Crystals of space group Imm2 that contain arsenic: mean nearest-neighbour distance and longitudinal speed of sound

For 12 crystals of space group Imm2 that contain arsenic, the mean nearest-neighbour distance and longitudinal speed of sound were calculated with MACE-MPA-0 in MACE 0.3.16 and collected in the table below. The column of mean atomic masses was obtained from the formulas, not from the calculations.

```
crystal      mean atomic mass (u)  mean nearest-neighbour distance (Å)  longitudinal speed of sound (km/s)
Al3Ga2AsN4                   35.1                                 1.99                                7.13
Al3AsP2                      36.3                                 2.39                                7.31
Al4InAs2P3                   46.6                                 2.42                                6.30
Al5As4P                      46.6                                 2.44                                6.35
GaIn2AsP2                    72.7                                 2.48                                4.74
AlGa4As5                     68.0                                 2.48                                4.86
Al3In2As5                    68.5                                 2.50                                4.81
Al4InSbAs4                   64.4                                 2.52                                4.98
AlGa4Sb3As2                  82.1                                 2.55                                4.17
Ga2In3SbAs4                  90.5                                 2.61                                3.93
Ga5Sb4As                     91.1                                 2.61                                3.98
Al3In2Sb4As                  87.3                                 2.67                                4.10
```

The longitudinal speed of sound ranged from 3.93 km/s for Ga2In3SbAs4 to 7.31 km/s for Al3AsP2. A higher mean atomic mass mostly went together with a lower longitudinal speed of sound. Compared with Al3Ga2AsN4, Al3AsP2 had a higher mean atomic mass, 36.3 u against 35.1 u, but a higher longitudinal speed of sound, 7.31 km/s against 7.13 km/s, contrary to the tendency. The 5 crystals that contain antimony had a mean longitudinal speed of sound of 4.23 km/s, the others a mean of 5.93 km/s.